### Films that contain beryllium: band gap and surface energy

The table below lists the band gap and surface energy of 10 films that contain beryllium. I calculate all values with PBE in VASP.

```json
[
  {"crystal": "BeCo(110)", "crystal structure": "CsCl type", "film": "9.2 Å", "band gap (eV)": 0.000, "surface energy (J/m²)": 2.7},
  {"crystal": "Zn2BeHg2Te5(11-20)", "crystal structure": "R3m", "film": "6.6 Å", "band gap (eV)": 1.244, "surface energy (J/m²)": 0.1},
  {"crystal": "CaTiBePb2(100)", "crystal structure": "P4/nmm", "film": "6.7 Å", "band gap (eV)": 0.000, "surface energy (J/m²)": 0.6},
  {"crystal": "Mg2BeCd2Te5(11-20)", "crystal structure": "R3m", "film": "9.0 Å", "band gap (eV)": 1.932, "surface energy (J/m²)": 0.2},
  {"crystal": "CaBe2Ge2(100)", "crystal structure": "P4/nmm", "film": "6.1 Å", "band gap (eV)": 0.000, "surface energy (J/m²)": 0.9},
  {"crystal": "MgBe2Pb2S5(100)", "crystal structure": "C2/m", "film": "12.9 Å", "band gap (eV)": 0.884, "surface energy (J/m²)": 0.1},
  {"crystal": "ZnBe3O4(010)", "crystal structure": "Amm2", "film": "10.2 Å", "band gap (eV)": 0.000, "surface energy (J/m²)": 3.2},
  {"crystal": "ZnBeTeS(11-20)", "crystal structure": "R3m", "film": "3.9 Å", "band gap (eV)": 3.118, "surface energy (J/m²)": 0.0},
  {"crystal": "BeTe(11-20)", "crystal structure": "wurtzite", "film": "12.0 Å", "band gap (eV)": 2.269, "surface energy (J/m²)": 0.4},
  {"crystal": "ZnBe3TeSe2S(010)", "crystal structure": "Cm", "film": "15.2 Å", "band gap (eV)": 1.693, "surface energy (J/m²)": 0.6}
]
```

As a rule, though not a strict one, a crystal with a higher surface energy has a smaller band gap. Compare BeTe(11-20) with Zn2BeHg2Te5(11-20). The surface energy is 0.4 J/m² for BeTe(11-20) and 0.1 J/m² for Zn2BeHg2Te5(11-20). The band gap is 2.269 eV and 1.244 eV. So BeTe(11-20) has the higher surface energy and yet the larger band gap. The surface energy is highest for ZnBe3O4(010), at 3.2 J/m², and lowest for ZnBeTeS(11-20), at 0.0 J/m².